## Table of calculated outward shift of the neighbours, defect formation energy and maximum shift of a host atom: point defects in crystals that contain oxygen

We calculate the outward shift of the neighbours, defect formation energy and maximum shift of a host atom of 9 point defects in crystals that contain oxygen with PET-OMat-S, using UPET, and collect the values in the table below.

| crystal | crystal structure | defect | mean outward shift of neighbours (Å) | defect formation energy (eV) | max. shift of a host atom (Å) |
|---|---|---|---|---|---|
| SiGeO4 | Cmmm | Si vacancy, cell of 47 atoms | 0.143 | 13.9 | 0.2 |
| LiTiO2 | I4_1/amd | Li-on-Ti antisite, cell of 32 atoms | 0.054 | 0.2 | 0.2 |
| ZrHfO4 | P-42_1m | Hf-on-Zr antisite, cell of 24 atoms | -0.015 | -0.4 | 0.0 |
| Li2TiO3 | Immm | Ti vacancy, cell of 29 atoms | 0.193 | 14.1 | 0.4 |
| AlInCu2O4 | P-3m1 | Cu vacancy, cell of 31 atoms | 0.066 | 0.8 | 0.1 |
| Ba2ZrTiO6 | Fm-3m | Ba vacancy, cell of 39 atoms | 0.062 | 7.9 | 0.1 |
| Ba2ZrHfO6 | Fm-3m | Hf vacancy, cell of 39 atoms | 0.102 | 16.1 | 0.1 |
| ZrHf2TiO8 | P-42m | Ti-on-Hf antisite, cell of 24 atoms | -0.006 | 2.1 | 0.2 |
| MgBe3O4 | Cm | Be vacancy (site 1 of 3), cell of 31 atoms | 0.279 | 7.8 | 0.4 |

The defect formation energy ranges from -0.4 eV for the Hf-on-Zr antisite in ZrHfO4 to 16.1 eV for the Hf vacancy in Ba2ZrHfO6. Ranking the crystals by outward shift of the neighbours and by defect formation energy gives broadly similar orders, with a larger outward shift of the neighbours usually meaning a higher defect formation energy. The tendency does not hold between the Be vacancy in MgBe3O4 and the Hf vacancy in Ba2ZrHfO6: the outward shift of the neighbours is 0.279 Å for the Be vacancy in MgBe3O4 and 0.102 Å for the Hf vacancy in Ba2ZrHfO6, but the defect formation energy is 7.8 eV for the Be vacancy in MgBe3O4 and 16.1 eV for the Hf vacancy in Ba2ZrHfO6, so the Be vacancy in MgBe3O4 has the lower defect formation energy.

The defects are neutral, and their energies refer to atoms exchanged with the pure elements.